# Table of band gap and ionisation energy: films with (010) faces

For 9 films with (010) faces, the following table gives the band gap and ionisation energy. All values were calculated with PBE+D3, using SIESTA 5.4.2. Before these calculations, the structures were relaxed with PBEsol.

| crystal | crystal structure | film | band gap (eV) | ionisation energy (eV) |
|---|---|---|---|---|
| Li2ZnGeO4(010) | C2/m | 4.4 Å | 1.6 | 5.260 |
| Si2GeN4(010) | P2_1/m | 5.9 Å | 1.6 | 6.048 |
| MgGeN2(010) | Pna2_1 | 13.3 Å | 2.3 | 5.298 |
| Mg4CdO5(010) | Immm | 6.5 Å | 2.3 | 4.789 |
| MgZn2Cd2Te5(010) | Imm2 | 4.5 Å | 2.4 | 5.328 |
| Na2Ag3Cl5(010) | C2/m | 3.9 Å | 3.0 | 5.469 |
| SbPO4(010) | P2_1/m | 10.9 Å | 3.5 | 6.805 |
| MgZn3SeS3(010) | Cm | 3.9 Å | 3.6 | 6.369 |
| LaBO3(010) | Pnma | 10.2 Å | 3.9 | 6.178 |

The mean band gap is 1.8 eV for the 3 crystals that contain germanium and 3.1 eV for the rest of the table. As a rule, though not always, the crystals whose ionisation energy is higher are also those whose band gap is larger. Not every pair fits, however. For Si2GeN4(010) and MgGeN2(010) the ionisation energy is 6.048 eV and 5.298 eV, and the band gap is 1.6 eV and 2.3 eV, so the higher ionisation energy here goes with the smaller band gap.